For 8 sulfur-doped crystals that contain nitrogen, substitution energy and change in volume per atom were calculated with MACE-MPA-0 in MACE, and the table gives the results.

```
crystal,crystal structure,defect,substitution energy (eV),change in volume (%)
AlGa3P2N2,P3m1,"S-doped, cell of 32 atoms",-0.2,4.7
Hf2Ti2CN3,P4/mmm,"S-doped, cell of 32 atoms",0.4,2.8
Sr2BBrN2,R-3m,"S-doped, cell of 24 atoms",0.9,-2.4
Zr4C3N,R-3m,"S-doped, cell of 32 atoms",1.0,2.4
NaLiAsPN4,I-4,"S-doped, cell of 32 atoms",1.1,4.2
ZnSiN2,R3m,"S-doped, cell of 28 atoms",1.4,3.9
MgZnSi2N4,P2_1,"S-doped, cell of 32 atoms",1.6,4.2
Ge2SiN4,Pm,"S-doped, cell of 28 atoms",2.3,3.4
```

S-doped Ge2SiN4 has the highest substitution energy in the table, 2.3 eV. The lowest belongs to S-doped AlGa3P2N2, with -0.2 eV. Knowing the substitution energy of a crystal here says little about its change in volume per atom. Mean substitution energy: 1.8 eV for the 3 crystals that contain silicon, 0.6 eV for the others. The defects are neutral, and their energies are for atoms exchanged with the pure elements.